# Computed transverse speed of sound and mean nearest-neighbour distance of crystals of three elements

Gathered in the table are 9 crystals of three elements, together with their transverse speed of sound and mean nearest-neighbour distance as calculated with the unnamed code using PBEsol.

| crystal | structure | transverse speed of sound (km/s) | mean nearest-neighbour distance (Å) |
|---|---|---|---|
| Cs3RbF4 | Pm-3m | 1.6 | 2.9419 |
| AlInS2 | C2/c | 1.7 | 2.4317 |
| Pd3PtSe8 | R-3 | 1.8 | 2.5371 |
| V2Zn5Pt | C222 | 1.8 | 2.6159 |
| In2AsN | P-4m2 | 2.2 | 2.3557 |
| LiSc2Co | Heusler | 2.6 | 2.7491 |
| FeTeSe | Pmn2_1 | 3.3 | 2.3945 |
| Hf3MoN4 | Cmmm | 3.7 | 2.2092 |
| W3Mo5N8 | C2/m | 4.5 | 2.1499 |

Taken together, the entries show the transverse speed of sound falling as the mean nearest-neighbour distance grows in most cases, so that a larger mean nearest-neighbour distance mostly goes with a lower transverse speed of sound. One pair that goes against it is LiSc2Co and AlInS2. Although LiSc2Co has the larger mean nearest-neighbour distance, 2.7491 Å compared with 2.4317 Å, its transverse speed of sound of 2.6 km/s is higher than the 1.7 km/s of AlInS2.